# Results for crystals that contain indium: band gap and formation energy

For 10 crystals that contain indium, the band gap and formation energy were calculated with PBEsol using Quantum ESPRESSO 7.5, and the results are collected in the table below. Unlike the other columns, the mean atomic mass requires no calculation, as it is fixed by the formula.

| crystal | structure | band gap (eV) | formation energy (eV/atom) | mean atomic mass (u) |
|---|---|---|---|---|
| In4BSb3As2 | R3m | 0.000 | 0.1193 | 98.5 |
| AlIn2Sb2N | P3m1 | 0.000 | 0.0727 | 85.7 |
| InAu3 | P-3m1 | 0.000 | -0.0069 | 176.4 |
| InAg2AuPd | R3m | 0.000 | -0.0780 | 126.8 |
| TiInAu2 | Heusler | 0.000 | -0.3378 | 139.2 |
| AlInBN3 | Cm | 1.718 | -0.6866 | 32.4 |
| Sc4Al3GaIn2N10 | Cm | 0.877 | -1.1706 | 35.0 |
| Y3Sc3InN7 | R3m | 0.275 | -1.6504 | 43.9 |
| Y4Sc3InN8 | P2/m | 0.335 | -1.6648 | 44.8 |
| InPO4 | Cmcm | 2.573 | -2.1114 | 35.0 |

Averaged over the 3 crystals that contain gold, the band gap is 0.000 eV. The remaining crystals average 0.825 eV. Sorting the table by band gap shows the mean atomic mass generally decreasing, with some exceptions. For Y4Sc3InN8 and Y3Sc3InN7 the pattern is reversed: Y4Sc3InN8 has the larger band gap (0.335 eV vs 0.275 eV) but the higher mean atomic mass (44.8 u vs 43.9 u).